# Table of volume per atom, formation energy and maximum atomic spin moment for crystals that contain lutetium

We calculate the volume per atom, formation energy and maximum atomic spin moment of 16 crystals that contain lutetium with PBE, using VASP, and collect the results in the table below. The formula gives the mean atomic mass, so no calculation enters it.

| crystal | volume per atom (Å³) | formation energy (eV/atom) | mean atomic mass (u) | max. spin moment of an atom (μB) |
|---|---|---|---|---|
| LuCr4Cd8 (I4/mmm) | 20.5 | 0.235 | 98.6 | 3.5 |
| Lu3Cr13B2 (P6/mmm) | 13.6 | 0.106 | 67.9 | 0.0 |
| Lu2YFe (Pnma) | 24.2 | -0.041 | 123.7 | 0.0 |
| Lu3Fe13C2 (P6/mmm) | 12.8 | -0.116 | 70.8 | 2.3 |
| LuCr6Ge6 (P6/mmm) | 14.3 | -0.192 | 71.0 | 0.0 |
| LuCr4Al8 (I4/mmm) | 15.3 | -0.207 | 46.1 | 0.8 |
| Lu3Fe4Sn4 (Immm) | 20.1 | -0.238 | 111.2 | 2.3 |
| LuCr4Si8 (I4/mmm) | 13.2 | -0.245 | 46.7 | 0.0 |
| Lu5Mn2C7 (Cmmm) | 12.8 | -0.348 | 76.3 | 0.8 |
| Lu3Co6Ge2 (Im-3m) | 15.1 | -0.416 | 93.1 | 0.7 |
| Lu3Ga8Fe3 (Immm) | 16.9 | -0.421 | 89.3 | 2.3 |
| PrLuSn6 (P4/mmm) | 26.3 | -0.467 | 128.5 | 2.1 |
| Lu2Ni12As7 (P-6) | 13.6 | -0.511 | 75.2 | 0.0 |
| Lu3Co6Si2 (Im-3m) | 14.5 | -0.516 | 85.0 | 0.8 |
| LuCoSi2 (Immm) | 15.6 | -0.734 | 72.5 | 0.0 |
| Lu2Fe12P7 (P-6) | 11.8 | -0.741 | 58.9 | 1.3 |

In most cases, a higher mean atomic mass goes together with a larger volume per atom. Compare Lu5Mn2C7 with LuCr4Al8: Lu5Mn2C7 has the higher mean atomic mass, 76.3 u against 46.1 u, while its volume per atom of 12.8 Å³ is smaller than the 15.3 Å³ of LuCr4Al8. For volume per atom, the values run between 11.8 Å³ for Lu2Fe12P7 and 26.3 Å³ for PrLuSn6.